Computed minimum optical phonon frequency and Poisson's ratio, crystals that contain strontium

The table below gives calculated minimum optical phonon frequency and Poisson's ratio for 21 crystals that contain strontium, obtained with PET-OMAD-S as implemented in UPET.

| crystal | min. optical phonon at Γ (cm⁻¹) | Poisson's ratio |
|---|---|---|
| SrMg2ZnIn (I4mm) | 85 | 0.3606 |
| SrGa2Au3 (P6/mmm) | 26 | 0.3536 |
| SrCu2SiS4 (I-42m) | 61 | 0.3459 |
| SrPt2Si (P6_222) | 38 | 0.3435 |
| SrTiGa2Pt2 (Imm2) | 65 | 0.3300 |
| Sr2CaBi2 (P-3m1) | 53 | 0.3086 |
| SrZrO3 (cubic perovskite) | −84 | 0.2617 |
| BaSrAsI (R3m) | 54 | 0.2605 |
| SrSnO3 (cubic perovskite) | 54 | 0.2497 |
| Sr6ZrO8 (Fm-3m) | 69 | 0.2492 |
| Sr2Sn (Pnma) | 49 | 0.2466 |
| Sr6GaAs5 (P6_3/mcm) | 42 | 0.2350 |
| SrCa4S5 (R-3m) | 72 | 0.2333 |
| SrAgP (P6_3/mmc) | 78 | 0.2319 |
| SrIF (P4/nmm) | 55 | 0.2286 |
| SrZn2N2 (P-3m1) | 131 | 0.2216 |
| SrAlSnH (P3m1) | 109 | 0.2197 |
| SrMgSi (P4/nmm) | 99 | 0.1958 |
| Sr3SbN (Pm-3m) | 78 | 0.1615 |
| SrB6 (Pm-3m) | 209 | 0.1596 |
| Sr2HN (R-3m) | 121 | 0.1143 |

At 0.3606, the Poisson's ratio of SrMg2ZnIn is the highest in the table, whereas that of Sr2HN, at 0.1143, is the lowest. In most cases, the entries with a higher minimum optical phonon frequency are those with a lower Poisson's ratio. The trend does not hold for SrMg2ZnIn and Sr6GaAs5. Although SrMg2ZnIn has the higher minimum optical phonon frequency of the two (85 cm⁻¹ versus 42 cm⁻¹), its Poisson's ratio of 0.3606 is higher than that of Sr6GaAs5 (0.2350). Splitting the table, the 3 crystals that contain nitrogen average 0.1658 in Poisson's ratio, and the remainder 0.2674. Where a phonon frequency in the table is negative, it should be read as an imaginary frequency, and the structure is then not stable as it stands.